Computed mean nearest-neighbour distance and work function for a set of films with (0001) faces

For 9 films with (0001) faces I computed the mean nearest-neighbour distance and work function with PBE in the unnamed code. The table gives the results.

\begin{tabular}{lrrrr}
\hline
crystal & crystal structure & film & mean nearest-neighbour distance (Å) & work function (eV) \\
\hline
Ti(0001) & P6/mmm & 9.3 Å & 2.649 & 3.35 \\
Al(0001) & – & 12 Å, Al at the surface & 2.840 & 4.04 \\
WSiAs(0001) & – & 9 Å, As at the surface & 2.519 & 4.17 \\
Al3Ge2(0001) & – & 12 Å, Ge at the surface & 2.840 & 4.17 \\
WSi2(0001) & P6\_422 & 11.1 Å & 2.506 & 4.32 \\
Te(0001) & P3\_221 & 9.9 Å & 2.815 & 4.48 \\
Ni3S2(0001) & R32 & 7.1 Å & 2.215 & 5.29 \\
Sn3N4(0001) & P6\_3/m & 5.2 Å & 2.028 & 5.68 \\
MgCuO3(0001) & R-3 & 13.7 Å & 1.936 & 7.15 \\
\hline
\end{tabular}

The work function and the mean nearest-neighbour distance tend to run against each other: a larger work function mostly comes with a smaller mean nearest-neighbour distance. One exception is Al3Ge2(0001): its work function is larger than that of Ti(0001) (4.17 eV against 3.35 eV), yet its mean nearest-neighbour distance is larger (2.840 Å against 2.649 Å). Te(0001) likewise does not follow the tendency when compared with WSiAs(0001). Its work function is larger (4.48 eV versus 4.17 eV), but its mean nearest-neighbour distance is larger (2.815 Å versus 2.519 Å).